# Computed mean nearest-neighbour distance and formation energy across crystals that contain silver

In the following table, 8 crystals that contain silver are compared by their mean nearest-neighbour distance and formation energy, each value calculated with PBE in the unnamed code.

```
crystal            mean nearest-neighbour distance (Å)  formation energy (eV/atom)
Cs3Ag3Bi2 (P-6m2)                               3.3247                      0.1457
Li2MgAg (P4/mmm)                                2.9000                     -0.1713
AgW (CsCl type)                                 2.7858                      1.1810
In8Ni3Ag (P422)                                 2.7439                     -0.0773
NiCu2Ag (F-43m)                                 2.5771                      0.1720
In3Ag5O4 (P2)                                   2.1368                     -0.2741
Na2LiAgO2 (C2/c)                                2.1225                     -1.0259
AgTcO4 (I4_1/a)                                 1.8661                     -1.1201
```

In most cases, a crystal with a larger mean nearest-neighbour distance also has a higher formation energy. For Li2MgAg and NiCu2Ag the tendency does not hold. With 2.9000 Å, the mean nearest-neighbour distance of Li2MgAg is larger than the 2.5771 Å of NiCu2Ag, yet its formation energy, -0.1713 eV/atom, is lower than 0.1720 eV/atom. In the comparison of Cs3Ag3Bi2 with AgW, the tendency is broken once more. Here Cs3Ag3Bi2 has the larger mean nearest-neighbour distance of the two, at 3.3247 Å against 2.7858 Å, whereas its formation energy of 0.1457 eV/atom is lower than the 1.1810 eV/atom of AgW. AgW and In8Ni3Ag have nearly the same mean nearest-neighbour distance, 2.7858 Å and 2.7439 Å, but clearly different formation energy, 1.1810 eV/atom and -0.0773 eV/atom. Of all the entries, AgW reaches the highest formation energy and AgTcO4 the lowest formation energy, at 1.1810 eV/atom and -1.1201 eV/atom respectively.